## Computed formation energy and maximum zone-centre phonon frequency without LO shift of crystals of space group P4/mmm

We report the formation energy and maximum zone-centre phonon frequency without LO shift of 14 crystals of space group P4/mmm. All values were computed with MACE-MPA-0 in MACE.

| crystal | formation energy (eV/atom) | max. phonon at Γ, no LO shift (cm⁻¹) |
|---|---|---|
| La2YSc3O9 | -3.40 | 810.15 |
| NaCa2Nb3O10 | -2.78 | 917.55 |
| Ba2HfRuO6 | -2.70 | 645.27 |
| SrNbAl2O6 | -2.66 | 831.78 |
| SrZrSnPbO6 | -2.44 | 734.50 |
| Ba2GeSnO6 | -2.26 | 634.90 |
| Sr2GaAgO4 | -2.11 | 638.63 |
| Sc2PI3 | -0.94 | 232.86 |
| CuHgPb2O4 | -0.85 | 555.17 |
| Ir2Pb2O5 | -0.73 | 688.24 |
| Ni4PtSi5 | -0.26 | 306.44 |
| NbSnPb2Se6 | -0.22 | 255.90 |
| Zn2AgAu | -0.14 | 154.26 |
| MnFeCo2 | -0.04 | 251.27 |

Among these crystals, the formation energy is highest for MnFeCo2 (-0.04 eV/atom). It is lowest for La2YSc3O9 (-3.40 eV/atom). In most cases, the crystals with a higher maximum zone-centre phonon frequency without LO shift have a lower formation energy. Ir2Pb2O5 and Ba2GeSnO6 run against this trend. Ir2Pb2O5 has the higher maximum zone-centre phonon frequency without LO shift (688.24 cm⁻¹ against 634.90 cm⁻¹). Yet its formation energy is higher (-0.73 eV/atom against -2.26 eV/atom).